The table lists the volume per atom, density and formation energy of 16 crystals with the cubic perovskite structure, calculated with PBEsol in VASP 6.6.1. The mean atomic mass is not a result of the calculations. It follows directly from the chemical formula.

```
crystal  volume per atom (Å³)  density (g/cm³)  mean atomic mass (u)  formation energy (eV/atom)
CaNiH3                  8.432              4.0                  20.4                     -0.5515
YFeO3                  10.323              6.2                  38.5                     -2.3292
NdNiO3                 10.393              8.0                  50.2                     -2.1571
TiVO3                  10.914              4.5                  29.4                     -1.9963
KCrH3                  11.372              2.7                  18.8                      0.0168
VClF3                  12.037              4.0                  28.7                     -1.8720
CaWO3                  12.192              7.4                  54.4                     -2.3750
MgSnO3                 12.696              5.0                  38.2                     -1.5727
EuNbO3                 12.849              7.6                  58.6                     -2.9237
NbSnO3                 13.011              6.6                  51.9                     -2.0192
BaCuF3                 14.715              5.8                  51.6                     -2.5264
KPtF3                  15.942              6.1                  58.2                     -1.5459
KAgF3                  15.943              4.2                  40.8                     -1.8565
CsScCl3                26.078              3.6                  56.8                     -2.0042
CsSnCl3                33.496              3.5                  71.6                     -1.4901
NaGeI3                 38.122              4.1                  95.3                     -0.7413
```

The largest volume per atom in the table is that of NaGeI3, 38.122 Å³, and the smallest is that of CaNiH3, 8.432 Å³. The mean atomic mass and the volume per atom tend to increase together: crystals with a higher mean atomic mass mostly have a larger volume per atom.

CaWO3 has a higher mean atomic mass than KAgF3 (54.4 u against 40.8 u), but its volume per atom is smaller (12.192 Å³ against 15.943 Å³). YFeO3 and KCrH3 also deviate from the trend: YFeO3 has the higher mean atomic mass (38.5 u against 18.8 u), but its volume per atom is smaller (10.323 Å³ against 11.372 Å³). Separating the 3 crystals that contain chlorine from the others gives mean volumes per atom of 23.870 Å³ and 14.377 Å³, respectively.